Calculations with PBE in SIESTA 5.4.2 supplied the formation energies shown for the 8 crystals of space group P-6m2 in this table. The column of mean atomic masses is derived from the formulas and is independent of the calculations.

| crystal | mean atomic mass (u) | formation energy (eV/atom) |
|---|---|---|
| InPd4Ge | 102 | −0.40 |
| HfNb3C2N2 | 64 | −1.09 |
| NbWB4 | 53 | −0.53 |
| ScGaN2 | 36 | −1.12 |
| GaAg2Sn | 101 | 0.07 |
| TaNbGa2N4 | 59 | −0.73 |
| Ti2PBr | 52 | −0.90 |
| Sc2CuPbO6 | 46 | −2.04 |

There is a broad tendency for the formation energy to follow the mean atomic mass, so that a higher mean atomic mass mostly comes with a higher formation energy. Compare HfNb3C2N2 with NbWB4. The former has the higher mean atomic mass, 64 u against 53 u, but its formation energy is lower, −1.09 eV/atom against −0.53 eV/atom. The highest formation energy in the set belongs to GaAg2Sn (0.07 eV/atom), and the lowest belongs to Sc2CuPbO6 (−2.04 eV/atom).